# On the formation energy, density and lattice parameter a of crystals with the zinc-blende structure that contain phosphorus

Calculations with PBE in VASP provide the formation energy, density and lattice parameter a of 7 crystals with the zinc-blende structure that contain phosphorus, which are set out in the table below.

\begin{tabular}{lrrr}
\hline
crystal & formation energy (eV/atom) & density (g/cm³) & a (Å) \\
\hline
MoP & 0.224 & 5.30 & 5.4176 \\
NbP & -0.079 & 4.74 & 5.5795 \\
InP & -0.234 & 4.58 & 5.9588 \\
GaP & -0.423 & 4.01 & 5.5037 \\
CrP & 0.050 & 3.71 & 5.2976 \\
BP & -0.425 & 2.95 & 4.5463 \\
AlP & -0.631 & 2.31 & 5.5055 \\
\hline
\end{tabular}

In most cases, a crystal whose formation energy is higher than that of another also has the higher density of the two, though some pairs depart from this pattern. CrP runs against this tendency: its formation energy of 0.050 eV/atom is higher than that of InP (-0.234 eV/atom), yet its density, 3.71 g/cm³, is lower than the 4.58 g/cm³ found for InP.

Of all the crystals listed, MoP shows the highest formation energy (0.224 eV/atom), while the lowest formation energy belongs to AlP (-0.631 eV/atom). Along BP -0.425 eV/atom, AlP -0.631 eV/atom, GaP -0.423 eV/atom, InP -0.234 eV/atom, where the changing element moves down its group, the formation energy goes up at some steps and down at others.